### Table of density, volume per atom and Fermi velocity for crystals that contain platinum

The table lists the density, volume per atom and Fermi velocity of 10 crystals that contain platinum, which we calculate with optB88-vdW in CP2K 2026.2. Unlike the other columns, the mean atomic mass follows directly from the formula.

```
crystal    structure  mean atomic mass (u)  density (g/cm³)  volume per atom (Å³)  mean Fermi velocity (×10⁵ m/s)
AgPt2         I4/mmm                166.01             16.8                  16.5                            3.19
PtRu         WC type                148.07             16.5                  14.9                            3.46
ScPt3     Cu3Au type                157.55             16.3                  16.1                            3.79
TiAlPt2       P4/mmm                116.25             12.8                  15.1                            3.39
CoPtO2          R-3m                 71.50             11.3                  10.6                            5.34
ScPt       CsCl type                120.02             11.2                  17.9                            6.79
HgPtTeSe      P4/mmm                150.56             10.6                  23.6                            8.32
Al2NiPt       P4/mmm                 76.93              9.5                  13.4                            7.66
PtTeSe          P3m1                133.88              9.3                  23.9                            4.76
Li2AlPt        F-43m                 58.99              7.0                  13.9                            8.62
```

The Fermi velocity is highest for Li2AlPt, at 8.62 ×10⁵ m/s, and lowest for AgPt2, at 3.19 ×10⁵ m/s. In most cases, a higher Fermi velocity goes with a lower density. The tendency does not hold for ScPt and PtTeSe. Although ScPt has the higher Fermi velocity of the two, 6.79 ×10⁵ m/s against 4.76 ×10⁵ m/s, its density of 11.2 g/cm³ is higher than the 9.3 g/cm³ of PtTeSe.